Table of distance to the site's neighbours and change in volume per atom for point defects in crystals that contain aluminium

Below, 6 point defects in crystals that contain aluminium are listed together with their distance to the site's neighbours and change in volume per atom. All values were obtained from calculations with SOGGA in VASP.

| crystal | crystal structure | defect | mean distance to neighbours (Å) | change in volume (%) |
|---|---|---|---|---|
| Ti4AlN3 | P6_3/mmc | 12.5% In | 2.91 | 0.53 |
| TiAl | P4/mmm | Ta-doped, cell of 32 atoms | 2.82 | 0.19 |
| AlPt3 | Cu3Au type | Cd-doped, cell of 32 atoms | 2.79 | 1.12 |
| Al6CoRh2Ru3 | Cmmm | Pt-doped, cell of 48 atoms | 2.62 | 0.76 |
| AlAg2BS4 | I-4 | Ga-doped, cell of 40 atoms | 2.25 | 2.66 |
| AlCuO2 | P6_3/mmc | 12.5% Pb | 2.20 | 7.83 |

Values of change in volume per atom extend from 0.19 %, calculated for Ta-doped TiAl, up to 7.83 %, calculated for AlCuO2 with 12.5% Pb. A general tendency is observed for the distance to the site's neighbours to fall as the change in volume per atom rises. One departure is seen for Ti4AlN3 with 12.5% In, whose change in volume per atom of 0.53 % is larger than the 0.19 % of Ta-doped TiAl, while its distance to the site's neighbours of 2.91 Å is larger than the 2.82 Å of Ta-doped TiAl.